Table entries give the density and volume per atom for 6 crystals that contain sulfur. These values come from AM05 calculations carried out in SIESTA 5.4.2.

| crystal | structure | density (g/cm³) | volume per atom (Å³) |
|---|---|---|---|
| HgPbS2 | P-4m2 | 6.51 | 30.108 |
| Pb2SeS | Pmm2 | 7.84 | 27.808 |
| CdS | zinc blende | 4.74 | 25.324 |
| CdHgS2 | F-43m | 6.26 | 24.999 |
| CaMnSeS | R3m | 4.12 | 20.748 |
| Mg2SeS | P4/mmm | 3.44 | 19.292 |

In general, the density rises with the volume per atom, though not in every case. The tendency does not hold for HgPbS2 and Pb2SeS. Of the two, HgPbS2 has the larger volume per atom, at 30.108 Å³ compared with 27.808 Å³. Its density, however, is lower: 6.51 g/cm³ compared with 7.84 g/cm³.

To obtain the density, the mean atomic mass is divided by the volume per atom. Using u for the mass and Å³ for the volume, the quotient is multiplied by 1.6605. This gives the density in g/cm³. The density ranges from 3.44 g/cm³ for Mg2SeS to 7.84 g/cm³ for Pb2SeS.